## Computed values of distance to the site's neighbours and change in volume per atom for point defects in crystals that contain tin

The table lists the distance to the site's neighbours and change in volume per atom of 16 point defects in crystals that contain tin, all calculated with rev-vdW-DF2 in VASP.

```
crystal    crystal structure                                           defect  mean distance to neighbours (Å)  change in volume (%)
Mg2CdSnO4                 Pm                       Ga-doped, cell of 32 atoms                           1.9764                 1.604
CuSn3O4                 P4mm                       Bi-doped, cell of 32 atoms                           2.2384                 5.637
Mo3SnS8                P-6m2                                         16.7% Re                           2.4017                 0.191
PtSn2SeS5               P3m1                       Cr-doped, cell of 36 atoms                           2.4230                −1.050
SnSe                    Pnma                                         6.25% Al                           2.4436                −1.051
ZnSnTeSe                P3m1                       Cu-doped, cell of 32 atoms                           2.5250                −0.969
HfSnSe4                P-3m1                                         16.7% Nb                           2.6140                −0.550
PtSnS4                  C2/m                       Cl-doped, cell of 36 atoms                           2.6552                 0.093
TiSnSe2S2               P3m1                       As-doped, cell of 24 atoms                           2.6863                 0.252
SnSb2Te4                R-3m                                            25% P                           2.7274               −10.334
SnSeS                   P3m1                                         11.1% As                           2.7293                −1.342
Pt2SnSe6               P-3m1                                           25% In                           2.7511                 1.832
Sn2Se3S                   Pc                                           25% Sb                           2.7516                 0.098
WSnTe4                 P-6m2                                           25% Sb                           2.7931                −5.400
SnCl2                   Pnma                       Au-doped, cell of 24 atoms                           2.9075                 0.241
GeSnTeSe              Pmn2_1  12.5% Bi, −3% biaxial strain in the (010) plane                           2.9360                −0.815
```

Sorting the crystals by change in volume per atom did not bring the distances to the site's neighbours into any clear order. Of the crystals in the table, 4 contain tellurium. Their change in volume per atom averaged −4.380 %, whereas the others averaged 0.496 %. The largest change in volume per atom in the table, 5.637 %, was found for Bi-doped CuSn3O4. The smallest, −10.334 %, was found for SnSb2Te4 with 25% P.